# Crystals that contain arsenic: formation energies

This table holds calculated formation energies for 8 crystals that contain arsenic. The method was PBE, and the program was Quantum ESPRESSO. Mean atomic mass comes from the formula, not from the calculations.

\begin{tabular}{lrr}
\hline
crystal & mean atomic mass (u) & formation energy (eV/atom) \\
\hline
HgGeBiAs (R3m) & 139.28 & 0.2251 \\
AlGa2Sb2As (P3m1) & 80.81 & -0.2107 \\
Na2PtAs2 (Cmcm) & 78.18 & -0.4275 \\
In5AsP3N (Cm) & 75.60 & -0.0960 \\
Al2Ga3SbAs3P (Cm) & 64.06 & -0.3434 \\
Ga2In3AsN4 (R3m) & 61.49 & 0.0263 \\
Ga2AsP (P2\_13) & 61.34 & -0.2228 \\
Al2GaBAs4 (P-42m) & 54.27 & -0.2061 \\
\hline
\end{tabular}

In this set, the mean atomic mass does not follow the formation energy.